Table: degree of spin polarisation near the Fermi level and net spin moment per atom for crystals that contain cobalt

Below are calculated degree of spin polarisation near the Fermi level and net spin moment per atom for 8 crystals that contain cobalt. The method throughout is PBE, and the code is CP2K 2026.2. We did not relax the structures again here. They come from an earlier relaxation with PBEsol. We list the mean atomic mass for reference only, since it comes from the formula and not from the calculations.

| crystal | structure | degree of spin polarisation (%) | mean atomic mass (u) | net moment per atom (μB) |
|---|---|---|---|---|
| MnFeCoNi5 | Pmm2 | 25.03 | 58 | 1.335 |
| MnCo2Ge | Heusler | 97.03 | 61 | 1.250 |
| CoRu | CsCl type | 43.39 | 80 | 0.865 |
| AlCoNiIr | Pmmm | 37.36 | 84 | 0.435 |
| Co2CuAg3Sn2 | Amm2 | 43.88 | 93 | 0.356 |
| MnCoB2P2 | Pm | 2.48 | 33 | 0.196 |
| MnAl5Co2Ni2 | P4/mmm | 22.08 | 43 | 0.164 |
| Al2CoCu | P4/mmm | 7.16 | 44 | 0.120 |

There is a rough trend in the table: a higher mean atomic mass mostly comes with a higher degree of spin polarisation near the Fermi level. Take AlCoNiIr (mean atomic mass 84 u, degree of spin polarisation near the Fermi level 37.36 %) and MnCo2Ge (mean atomic mass 61 u, degree of spin polarisation near the Fermi level 97.03 %). The first has the higher mean atomic mass, but its degree of spin polarisation near the Fermi level is lower, which goes against the trend. The degree of spin polarisation near the Fermi level ranges from 2.48 % for MnCoB2P2 up to 97.03 % for MnCo2Ge.